**Crystals of space group P6_3/mmc: formation energy and mean nearest-neighbour distance**

The table below lists the formation energy and mean nearest-neighbour distance of 14 crystals of space group P6_3/mmc, calculated with MACE-MPA-0 in MACE.

```
crystal     formation energy (eV/atom)  mean nearest-neighbour distance (Å)
Si2Ge                            0.519                                 2.66
CaIn2                           -0.448                                 3.05
BaTiS3                          -1.652                                 2.63
Cr3Ge                            0.117                                 2.44
Rh3W                            -0.274                                 2.72
YOs2                            -0.303                                 2.79
SrTiTe3                         -0.974                                 2.96
Li2AuP                          -0.572                                 2.53
Ba3CaTa2O9                      -3.175                                 2.18
TiAs                            -0.867                                 2.61
Fe2W                            -0.022                                 2.45
HfBeSi                          -0.655                                 2.34
NiSi                            -0.052                                 2.24
NaLiTe2                         -0.699                                 2.99
```

The highest formation energy here is that of Si2Ge, 0.519 eV/atom, and the lowest is found for Ba3CaTa2O9, -3.175 eV/atom. No clear trend links the mean nearest-neighbour distance to the formation energy in these results.